**Calculated densities of states near the Fermi level of crystals that contain nitrogen**

The table lists the densities of states near the Fermi level of 7 crystals that contain nitrogen, calculated with r2SCAN in VASP. The crystal structures had been relaxed beforehand with PBEsol. No calculation is involved in the mean atomic mass, which is determined by the formula.

```
crystal   structure  DOS within 0.2 eV of the Fermi level (states/eV per atom)  mean atomic mass (u)
Cu3IrN        Pm-3m                                                       0.70                    79
ZrHfTiN3       Imm2                                                       0.37                    60
AlBPN          Pmm2                                                       0.15                    21
TiWN2         P-3m1                                                       0.21                    65
TaWN2        Pmn2_1                                                       0.47                    98
NbCrN        P4/nmm                                                       0.36                    53
NbMoN2        P-6m2                                                       0.46                    54
```

The density of states near the Fermi level is mostly higher where the mean atomic mass is higher, though not in every case. The tendency does not hold for TiWN2 and NbMoN2. Although TiWN2 has the higher mean atomic mass, 65 u compared with 54 u, its density of states near the Fermi level of 0.21 states/eV per atom is lower than the 0.46 states/eV per atom of NbMoN2. The highest density of states near the Fermi level in the table belongs to Cu3IrN, at 0.70 states/eV per atom. The lowest density of states near the Fermi level belongs to AlBPN, at 0.15 states/eV per atom.